Calculated values of density of states near the Fermi level, lattice parameter b and density for 6 crystals of space group P2/m that contain sulfur follow. Method: PBE, program: SIESTA 5.4.2.

| crystal | DOS within 0.2 eV of the Fermi level (states/eV per atom) | b (Å) | density (g/cm³) |
|---|---|---|---|
| NiReS4 | 0.589 | 3.411 | 6.56 |
| ZnReS4 | 0.509 | 3.697 | 5.98 |
| CrReS4 | 0.405 | 3.148 | 6.64 |
| FeReS4 | 0.355 | 3.329 | 6.80 |
| NaCrWS4 | 0.303 | 3.397 | 4.56 |
| NaNbCrS4 | 0.270 | 3.463 | 3.39 |

Crystals with a higher density mostly have a smaller lattice parameter b. The trend breaks for NiReS4 and NaCrWS4. Although the density of NiReS4 is higher, at 6.56 g/cm³ against 4.56 g/cm³, its lattice parameter b of 3.411 Å is larger than the 3.397 Å of NaCrWS4.

The density ranges from 3.39 g/cm³ for NaNbCrS4 to 6.80 g/cm³ for FeReS4. Averaged over the 3 crystals that contain chromium, the density is 4.86 g/cm³. The remaining entries average 6.45 g/cm³. As is usual for PBE, the volumes are likely slightly too large and the densities slightly too low.